**Crystals of space group P3m1, computed formation energy, mean nearest-neighbour distance and minimum direct gap**

The table lists the formation energy, mean nearest-neighbour distance and minimum direct gap of 10 crystals of space group P3m1, calculated with LDA in SIESTA 5.4.2.

| crystal | formation energy (eV/atom) | mean nearest-neighbour distance (Å) | minimum direct gap (eV) |
|---|---|---|---|
| Ca2AsI | -1.6113 | 2.9115 | 2.118 |
| Mg6SeS5 | -1.4968 | 2.4482 | 2.727 |
| Mg5HgTe3S3 | -0.9422 | 2.5619 | 0.421 |
| Al2Ga5InS8 | -0.8680 | 2.3455 | 1.524 |
| ZnCdHgS3 | -0.6936 | 2.3930 | 0.625 |
| ZrPbCO | -0.6612 | 2.1598 | 0.351 |
| Al6As5P | -0.5125 | 2.4263 | 2.029 |
| Cd6Se5S | -0.5077 | 2.5651 | 0.646 |
| Cd2TeSe | -0.3985 | 2.6664 | 0.191 |
| CuAgI2 | -0.3512 | 2.6176 | 1.343 |

Range of the mean nearest-neighbour distance: from 2.1598 Å for ZrPbCO to 2.9115 Å for Ca2AsI. No clear relation between the formation energy and the mean nearest-neighbour distance is seen in this table.